## Gallium vacancies: defect formation energy, density of states near the Fermi level, outward shift of the neighbours and maximum shift of a host atom

For each of 15 gallium vacancies, the defect formation energy, density of states near the Fermi level, outward shift of the neighbours and maximum shift of a host atom were calculated with PBE in VASP and entered in the table below.

| crystal | crystal structure | defect | defect formation energy (eV) | DOS within 0.4 eV of the Fermi level (states/eV per atom) | mean outward shift of neighbours (Å) | max. shift of a host atom (Å) |
|---|---|---|---|---|---|---|
| Ga4In2As3N3 | P3m1 | Ga vacancy (site 4 of 4), cell of 35 atoms | 1.9 | 0.239 | 0.8 | 0.8 |
| Al2GaAs2N | Imm2 | Ga vacancy, cell of 29 atoms | 2.5 | 0.136 | 0.4 | 0.9 |
| Al2Ga4PN5 | P3m1 | Ga vacancy (site 2 of 4), cell of 35 atoms | 4.0 | 0.169 | 0.2 | 0.4 |
| Ga2PN | P3m1 | Ga vacancy (next to 1 N), cell of 35 atoms | 2.2 | 0.124 | 0.1 | 0.5 |
| Sc3GaC | Pm-3m | Ga vacancy, cell of 34 atoms | 3.7 | 0.436 | 0.1 | 0.1 |
| GaPb3 | P6_3/mmc | Ga vacancy, cell of 23 atoms | 0.1 | 0.548 | 0.0 | 0.1 |
| Ti2GaAs3 | P-6m2 | Ga vacancy, cell of 23 atoms | 0.2 | 0.468 | 0.0 | 0.1 |
| Zr4AlGaC2 | P-6m2 | Ga vacancy, cell of 31 atoms | 2.4 | 0.456 | 0.0 | 0.1 |
| Zr2Ga | I4/mcm | Ga vacancy, cell of 23 atoms | 1.1 | 1.034 | 0.0 | 0.0 |
| Al5Ga2 | R-3m | Ga vacancy, cell of 27 atoms | 0.4 | 0.411 | 0.0 | 0.1 |
| HfGa2Ag | P4/mmm | Ga vacancy, cell of 31 atoms | 1.7 | 0.421 | 0.0 | 0.1 |
| AlGa5P2N4 | P3m1 | Ga vacancy (site 1 of 5), cell of 35 atoms | −0.1 | 0.095 | −0.2 | 0.5 |
| Ga2SbAs | R3m | Ga vacancy (next to 3 As and 1 Sb), cell of 27 atoms | 2.5 | 0.304 | −0.2 | 0.4 |
| LiGa4Ru | P4/mmm | Ga vacancy, cell of 23 atoms | 1.3 | 0.373 | −0.2 | 1.3 |
| CaGa2Sb2 | R-3m | Ga vacancy, cell of 34 atoms | 1.4 | 0.232 | −0.5 | 1.2 |

Sorting the table by density of states near the Fermi level shows the maximum shift of a host atom decreasing for the most part. The Ga vacancy in LiGa4Ru and the Ga vacancy in Ga2PN do not fit the pattern. With 0.373 states/eV per atom, the Ga vacancy in LiGa4Ru has a higher density of states near the Fermi level than the Ga vacancy in Ga2PN with 0.124 states/eV per atom, yet the maximum shift of a host atom of the Ga vacancy in LiGa4Ru (1.3 Å) is larger than that of the Ga vacancy in Ga2PN (0.5 Å). A further exception is the Ga vacancy in CaGa2Sb2: its density of states near the Fermi level of 0.232 states/eV per atom is higher than the 0.095 states/eV per atom of the Ga vacancy in AlGa5P2N4, yet its maximum shift of a host atom of 1.2 Å is larger than the 0.5 Å of the Ga vacancy in AlGa5P2N4. The 5 crystals that contain nitrogen have a mean density of states near the Fermi level of 0.153 states/eV per atom, the remainder one of 0.468 states/eV per atom. The Ga vacancy in Zr2Ga shows the highest density of states near the Fermi level in the table (1.034 states/eV per atom), the Ga vacancy in AlGa5P2N4 the lowest (0.095 states/eV per atom). The defects considered carry no charge. Their energies are stated for atoms exchanged with the pure elements.